Crystals of the CsCl type: elastic constant C11, lattice parameter a and elastic constant C44

Each row is one of 14 crystals of the CsCl type. The elastic constant C11, lattice parameter a and elastic constant C44 come from calculations with CHGNet 0.3.0. The program was the chgnet package.

```
crystal  C11 (GPa)  a (Å)  C44 (GPa)
YAu             90   3.61          6
CoGe           251   2.90         45
LiIn            15   3.40          7
ScGa            69   3.35         10
YMg             52   3.80         17
HfRu           231   3.25         22
AlPt           168   3.09         46
HfPt           188   3.33         16
YHg             67   3.73         12
ZnCu           103   2.96         31
ZnAu           103   3.19         10
LiAg            35   3.20         25
AlCo           225   2.85         68
MgSc            37   3.58         11
```

Of all the crystals here, YMg has the largest lattice parameter a: 3.80 Å. At the other end sits AlCo, with 2.85 Å. Compare the elastic constant C44 with the lattice parameter a. In most cases the crystal whose elastic constant C44 is higher has the smaller lattice parameter a. Compare YMg and ScGa. YMg has the higher elastic constant C44, 17 GPa against 10 GPa. But its lattice parameter a, 3.80 Å, is larger than the 3.35 Å of ScGa.